Calculated outward shift of the neighbours, defect formation energy and gap between filled and empty levels of point defects in crystals that contain platinum

In the following table, 7 point defects in crystals that contain platinum are compared by their outward shift of the neighbours, defect formation energy and gap between filled and empty levels, each value calculated with PBE in VASP.

```
crystal,crystal structure,defect,mean outward shift of neighbours (Å),defect formation energy (eV),gap between filled and empty levels (eV)
CsPt2Se3,R-3m,"Pt-on-Se antisite, cell of 24 atoms",0.026,2.3,1.04
Zr3PtS8,R-3m,"Pt-on-Zr antisite, cell of 24 atoms",-0.145,3.9,0.56
HfPtSi,Pnma,"Si vacancy, cell of 23 atoms",-0.071,2.6,0.00
PtSe2,–,"Se-on-Pt antisite, sheet, cell of 36 atoms",0.145,0.6,0.90
In6PtGe2O9,Fm-3m,"Ge-on-In antisite, cell of 36 atoms",-0.074,1.3,0.00
PtS2,–,"S-on-Pt antisite, sheet, cell of 36 atoms",0.055,3.3,0.89
CaPtO3,Cmcm,"Ca-on-Pt antisite, cell of 30 atoms",0.177,-2.7,0.00
```

The Pt-on-Zr antisite in Zr3PtS8 has the highest defect formation energy in the table, 3.9 eV, and the Ca-on-Pt antisite in CaPtO3 the lowest defect formation energy, -2.7 eV. In most cases, a crystal with a higher defect formation energy has a smaller outward shift of the neighbours. Against this trend, the S-on-Pt antisite in PtS2 has a higher defect formation energy than the Ge-on-In antisite in In6PtGe2O9 (3.3 eV and 1.3 eV), but an outward shift of the neighbours that is larger, 0.055 Å as opposed to -0.074 Å.

The defects are neutral, and their energies are for atoms exchanged with the pure elements.